The following table reports calculated values of the distance to the site's neighbours and change in volume per atom for 8 point defects in crystals that contain niobium, obtained at the MACE-MPA-0 level in MACE 0.3.16.

```
crystal     crystal structure                                                               defect  mean distance to neighbours (Å)  change in volume (%)
TaNb5N6                  Pmm2                                                               20% Hf                             2.24                  1.23
TiNbAlC                 P-3m1                                                             12.5% Zn                             2.99                  0.17
NbN                   WC type  O-doped, +1.5% biaxial strain in the (0001) plane, cell of 36 atoms                             2.28                  0.19
Nb2CN                    Imm2                                                              12.5% S                             2.40                  2.42
Sr3NbAl2O9              P-3m1                                                             11.1% La                             2.73                 -0.23
LaNbSi2O8               I-4m2                                           Ga-doped, cell of 48 atoms                             1.88                  1.11
Nb                        bcc                                                              12.5% V                             2.84                 -3.12
KNbO3                     R3m                                                               25% Sr                             2.83                 -2.29
```

The largest change in volume per atom in the set belongs to Nb2CN with 12.5% S (2.42 %), and the smallest to Nb with 12.5% V (-3.12 %). The data suggest that the change in volume per atom is generally smaller in crystals whose distance to the site's neighbours is larger. One departure from the trend concerns TiNbAlC with 12.5% Zn and KNbO3 with 25% Sr. Although the distance to the site's neighbours of TiNbAlC with 12.5% Zn is larger, at 2.99 Å compared with 2.83 Å, its change in volume per atom is larger, 0.17 % against -2.29 %. Those 3 crystals in the table that contain nitrogen show a mean change in volume per atom of 1.28 %, the rest one of -0.87 %.